The table contains 8 point defects in crystals that contain tin. For each crystal it shows the change in volume per atom and density of states near the Fermi level, calculated with PBE+D3(BJ) in VASP 6.6.1.

```
crystal    crystal structure                                            defect  change in volume (%)  DOS within 0.4 eV of the Fermi level (states/eV per atom)
PtSnSe4                P-3m1                        Al-doped, cell of 24 atoms                -3.148                                                      0.196
TaSnSe4                P-3m1                                            25% As                -2.325                                                      0.290
SnO                   P4/nmm  12.5% N, +1.6% biaxial strain in the (001) plane                -0.652                                                      0.141
Sn2Te2SeS               P3m1                        Cl-doped, cell of 24 atoms                -0.420                                                      0.343
NbSn2S6                P-3m1                         P-doped, cell of 36 atoms                -0.230                                                      0.214
NbSnSe2S2               P3m1                         N-doped, cell of 24 atoms                -0.023                                                      0.327
NbSnSeS3                P3m1                                          16.7% Cl                 1.659                                                      0.383
ReSnS4                 P-6m2                         I-doped, cell of 24 atoms                 3.138                                                      0.454
```

Of all crystals in the table, I-doped ReSnS4 has the largest change in volume per atom and Al-doped PtSnSe4 the smallest. In general, the change in volume per atom is larger where the density of states near the Fermi level is higher, although there are exceptions. Al-doped PtSnSe4 and SnO with 12.5% N do not follow this tendency. Al-doped PtSnSe4 has the higher density of states near the Fermi level (0.196 states/eV per atom against 0.141 states/eV per atom), but its change in volume per atom is smaller (-3.148 % against -0.652 %). Split the table in two groups. The 5 crystals that contain sulfur have a mean change in volume per atom of 0.825 %, and all others have a mean of -2.042 %.